So far, 10 crystals with the cubic perovskite structure have been calculated with LAK in VASP 6.6.1, and their lattice parameter a, minimum direct gap and density are listed in the table. The mean atomic mass is not a calculated result but follows from the formula.

```
crystal  a (Å)  minimum direct gap (eV)  mean atomic mass (u)  density (g/cm³)
CsPbI3    6.41                      2.0                   144            4.537
CsSnBr3   5.88                      1.0                    98            4.016
CsPbF3    4.83                      3.2                    79            5.868
ScBiO3    4.09                      1.4                    60            7.336
HfGeO3    4.10                      2.3                    60            7.197
KTaO3     4.01                      3.5                    54            6.888
ZrSnO3    4.19                      2.3                    52            5.824
SrSnO3    4.08                      3.3                    51            6.219
BaTiO3    4.05                      2.4                    47            5.850
CaSnO3    4.03                      3.9                    41            5.239
```

With some exceptions, the crystals whose minimum direct gap is larger show a smaller lattice parameter a. Against this trend, CsPbF3 has a larger minimum direct gap than ScBiO3 (3.2 eV and 1.4 eV), but its lattice parameter a of 4.83 Å is larger than the 4.09 Å of ScBiO3.